The table lists the mean nearest-neighbour distance and formation energy of 8 crystals of four elements, all calculated with PW91 in SIESTA 5.4.2.

```
crystal            mean nearest-neighbour distance (Å)  formation energy (eV/atom)
Zr2HfTiSi8 (Amm2)                               2.5645                      −0.583
Sr6AlInN6 (P-6)                                 2.2598                      −0.937
ZrHfCoP (P2_1/m)                                2.4880                      −0.931
Hf4Nb2CN5 (P-3m1)                               2.2392                      −1.552
Cu2ZnSnSe4 (I-4)                                2.4707                      −0.333
LaTaPb2O6 (R-3)                                 2.1760                      −2.488
Y2Al3In3N8 (R-3m)                               2.2440                      −0.803
Na4Au2TeC (Amm2)                                2.5093                      −0.081
```

The mean nearest-neighbour distance ranges from 2.1760 Å for LaTaPb2O6 to 2.5645 Å for Zr2HfTiSi8. A larger mean nearest-neighbour distance usually goes with a higher formation energy, although the trend is not strict. One exception involves Zr2HfTiSi8 and Cu2ZnSnSe4. Although Zr2HfTiSi8 has the larger mean nearest-neighbour distance, with 2.5645 Å against 2.4707 Å, its formation energy of −0.583 eV/atom is lower than that of Cu2ZnSnSe4, −0.333 eV/atom.